# Formation energy, minimum optical phonon frequency and shear modulus computed for crystals that contain gallium

The table lists the formation energy, minimum optical phonon frequency and shear modulus of 17 crystals that contain gallium, as calculated with PET-OMat-S in UPET.

\begin{tabular}{lrrrr}
\hline
crystal & structure & formation energy (eV/atom) & min. optical phonon at Γ (cm⁻¹) & shear modulus (GPa) \\
\hline
Al4Ga3As2N5 & R3m & -0.79 & 29.0 & 42 \\
CaGa2Te4 & Cccm & -0.69 & 26.6 & 13 \\
AlGaNiRu & P4mm & -0.52 & 140.3 & 82 \\
Al2Ga6AsP7 & P3m1 & -0.45 & 37.3 & 47 \\
Ga5AsN4 & R3m & -0.28 & 57.8 & 63 \\
GaMo4Te8 & F-43m & -0.28 & 65.0 & 41 \\
GaCu2AgSe4 & I-42m & -0.28 & 53.9 & 13 \\
Ta2GaFe3 & P6\_3/mmc & -0.27 & 60.0 & 90 \\
MnGaPtOs & F-43m & -0.19 & 124.0 & 72 \\
Ga6InSb4As3 & R3m & -0.17 & 25.1 & 27 \\
Ga4SbAs2N & Pmm2 & -0.15 & 48.1 & 36 \\
Ga7Sb6P & R3m & -0.15 & 26.3 & 29 \\
HfVGa4 & Pmmm & -0.13 & 52.1 & 47 \\
AlGa2InSb4 & Cm & -0.12 & 35.0 & 24 \\
GaFe3 & Fm-3m & -0.08 & 198.2 & 38 \\
GaInBiSb & R3m & -0.02 & 24.0 & 16 \\
GaInN2 & R-3m & 0.16 & 117.9 & 66 \\
\hline
\end{tabular}

A tendency is seen for the shear modulus to be higher in crystals whose minimum optical phonon frequency is higher. This does not hold for GaCu2AgSe4 and Al4Ga3As2N5. The minimum optical phonon frequency of GaCu2AgSe4 is higher, 53.9 cm⁻¹ against 29.0 cm⁻¹, while its shear modulus is lower, 13 GPa against 42 GPa. The mean shear modulus is 26 GPa for the 5 crystals that contain antimony and 51 GPa for all others in the table.